Record of longitudinal speed of sound and volume per atom for crystals of space group Pm-3m

This entry records the longitudinal speed of sound and volume per atom of 11 crystals of space group Pm-3m. The values came from MACE-MPA-0 calculations run in MACE 0.3.16.

```
crystal  longitudinal speed of sound (km/s)  volume per atom (Å³)
Mg3CdO4                                 7.2                 10.95
Ta3NbC4                                 7.2                 11.24
Ta4SiC3                                 6.5                 12.38
Hf4CN3                                  6.3                 11.74
Sc3InO                                  5.9                 17.96
Ca3SbN                                  5.7                 23.07
TaO                                     5.3                 12.79
Nb15Al                                  4.8                 18.08
Sr4TeS3                                 4.6                 30.57
Ba3SnO                                  3.6                 33.16
Ba3PbO                                  3.1                 33.89
```

The 3 crystals that contain carbon had a mean longitudinal speed of sound of 6.7 km/s. The others had a mean of 5.0 km/s. The table showed a tendency for the longitudinal speed of sound to be lower in crystals whose volume per atom was larger. One case ran the other way: Ta4SiC3, with the larger volume per atom (12.38 Å³ against 11.74 Å³ for Hf4CN3), had a longitudinal speed of sound of 6.5 km/s, higher than the 6.3 km/s of Hf4CN3.